## Calculated volume per atom and formation energy of crystals of four elements

In the table, 14 crystals of four elements are given with their volume per atom and formation energy, which were obtained from PBEsol calculations in VASP. The mean atomic mass is not a calculated result but follows from the formula.

```
crystal      structure  volume per atom (Å³)  formation energy (eV/atom)  mean atomic mass (u)
Sn2Pb2TeSe3     P4/mmm                28.801                     -0.4134                127.04
MgAg2SnTe4        Ama2                32.665                     -0.2566                108.64
Be2SiSnSb4         I-4                25.936                      0.0795                 81.48
Al2W2BC           Amm2                11.350                      0.1514                 74.08
LiPb2BiO6           R3                13.966                     -1.1657                 72.63
GaInBAs3          P3m1                21.334                      0.0863                 70.02
TaVW2O8           Cmm2                10.892                     -2.3033                 60.63
NaScPd6O8         Pm-3                11.474                     -1.1572                 52.15
AlGa2SbP4        P-4m2                22.345                     -0.1295                 51.51
AlGaIn2N4          R3m                13.155                     -0.4423                 47.80
BaTi2SnO6        Fm-3m                12.272                     -2.7639                 44.78
LaAl2FeO6       P4/mmm                10.087                     -2.4761                 34.47
Y2AlBN4             Pm                11.107                     -1.2576                 33.95
Mg4ZrTiO8         C2/m                11.240                     -3.0122                 26.02
```

The volume per atom of MgAg2SnTe4, 32.665 Å³, is the largest value in the table. At the other end, 10.087 Å³ is obtained for LaAl2FeO6. A tendency can be seen for the mean atomic mass to be higher in crystals whose volume per atom is larger. AlGa2SbP4 and Al2W2BC go against this. Although the volume per atom of AlGa2SbP4 (22.345 Å³) is larger than that of Al2W2BC (11.350 Å³), a lower mean atomic mass is obtained for AlGa2SbP4: 51.51 u against 74.08 u.